**Densities of states near the Fermi level for a set of crystals of space group I4/mmm**

Calculations with r2SCAN in GPAW 26.7.0 give the densities of states near the Fermi level of the 17 crystals of space group I4/mmm listed here. All structures used here had previously been relaxed with PBE. The mean atomic mass requires no calculation beyond the formula, so it is not a computed result.

| crystal | DOS within 0.2 eV of the Fermi level (states/eV per atom) | mean atomic mass (u) |
|---|---|---|
| ZrGa8 | 0.522 | 72 |
| BaRu2As2 | 0.348 | 98 |
| Ni2RuSi6 | 0.301 | 43 |
| LaMn2Si2 | 0.610 | 61 |
| Ag2BC2 | 0.345 | 50 |
| LiZn2Tl | 0.304 | 86 |
| WGe2 | 0.238 | 110 |
| LiTlRu2 | 0.645 | 103 |
| HfCo2Si2 | 0.439 | 71 |
| BaCr2As2 | 0.628 | 78 |
| In | 0.432 | 115 |
| CoSi2 | 0.288 | 38 |
| ScCu2 | 0.353 | 57 |
| RuPb2O4 | 0.526 | 83 |
| TiGa8 | 0.616 | 67 |
| CsO2 | 2.251 | 55 |
| Zr2TiC3 | 0.123 | 44 |

There is no obvious connection here between the mean atomic mass and the density of states near the Fermi level. The highest density of states near the Fermi level in the table belongs to CsO2 (2.251 states/eV per atom), the lowest to Zr2TiC3 (0.123 states/eV per atom).